# Minimum direct gaps for a set of crystals that contain hydrogen

The table below gives minimum direct gaps for 9 crystals that contain hydrogen, calculated with PBE using GPAW. All crystal structures were first relaxed with r2SCAN, and the calculations were then done on those structures. Unlike the other columns, the mean atomic mass does not come from the calculations but from the formula of each crystal.

```
crystal            minimum direct gap (eV)  mean atomic mass (u)
NaH (rock salt)                      4.788                 12.00
AlHO2 (Pa-3)                         5.600                 15.00
HgSnH2O4 (Pmc2_1)                    0.364                 48.16
MgH4Cl2O2 (C2/m)                     5.483                 14.58
NaSb3H2O9 (P-1)                      1.993                 35.62
NaAs3H2O9 (P-1)                      3.137                 26.25
LaYH6O6 (P-6)                        3.806                 23.56
PbHCl (P4/nmm)                       2.289                 81.22
HgSiH2O4 (Pmc2_1)                    0.874                 36.84
```

- AlHO2 has the largest minimum direct gap in the table, at 5.600 eV. The smallest minimum direct gap belongs to HgSnH2O4, at 0.364 eV.
- As a rule, the minimum direct gap is smaller where the mean atomic mass is higher. This is a tendency, not a strict law.
- AlHO2 and NaH go against this tendency. AlHO2 has the higher mean atomic mass of the two (15.00 u against 12.00 u), yet its minimum direct gap (5.600 eV) is larger than that of NaH (4.788 eV).